### Crystals of space group Pmm2: mean nearest-neighbour distance and formation energy

The values in the table come from r2SCAN+D3(BJ) calculations in VASP and give the mean nearest-neighbour distance and formation energy of 9 crystals of space group Pmm2. The calculations do not establish that all of these crystals can be made. Several of them exist only in theory.

\begin{tabular}{lrr}
\hline
crystal & mean nearest-neighbour distance (Å) & formation energy (eV/atom) \\
\hline
Zr3NbSe8 & 2.6662 & -1.271 \\
TaMo3Se8 & 2.5383 & -0.787 \\
W2Se3S & 2.4868 & -0.701 \\
TaNbW2S8 & 2.4311 & -1.107 \\
NbReWMoS8 & 2.4018 & -0.946 \\
SiGeAs2Cl2 & 2.3345 & -0.055 \\
InB3PN3 & 1.5778 & -0.160 \\
GaB3PN3 & 1.5462 & -0.457 \\
AlB3PN3 & 1.5418 & -0.672 \\
\hline
\end{tabular}

Where the mean nearest-neighbour distance is larger, the formation energy is mostly lower. An exception is SiGeAs2Cl2: its mean nearest-neighbour distance of 2.3345 Å is larger than that of AlB3PN3 (1.5418 Å), while its formation energy of −0.055 eV/atom is higher than that of AlB3PN3 (−0.672 eV/atom).

TaMo3Se8 and TaNbW2S8 form a further exception: TaMo3Se8 has the larger mean nearest-neighbour distance (2.5383 Å against 2.4311 Å), yet its formation energy of −0.787 eV/atom is higher than the −1.107 eV/atom of TaNbW2S8. The series AlB3PN3 −0.672 eV/atom, GaB3PN3 −0.457 eV/atom, InB3PN3 −0.160 eV/atom differs only in one element, taken from successive rows of one group, and the formation energy rises throughout. SiGeAs2Cl2 has the highest formation energy in the table, −0.055 eV/atom, and Zr3NbSe8 has the lowest, −1.271 eV/atom.